Maximum zone-centre phonon frequency without LO shift and Poisson's ratio of crystals of space group Pa-3 from calculation

Here you find 11 crystals of space group Pa-3 with their maximum zone-centre phonon frequency without LO shift and Poisson's ratio, each calculated with PBE in VASP.

```
crystal,"max. phonon at Γ, no LO shift (cm⁻¹)",Poisson's ratio
PdSe2,211,0.4009
CdS2,477,0.3322
PdAs2,249,0.3138
ZnS2,480,0.2938
NiAs2,261,0.2910
SnO2,607,0.2788
PtSb2,186,0.2784
MgTe2,211,0.2584
PtAs2,271,0.2457
RuSe2,267,0.2264
RuTe2,223,0.2232
```

Knowing the Poisson's ratio of a crystal here tells you little about its maximum zone-centre phonon frequency without LO shift. The maximum zone-centre phonon frequency without LO shift is highest for SnO2, at 607 cm⁻¹, and lowest for PtSb2, at 186 cm⁻¹.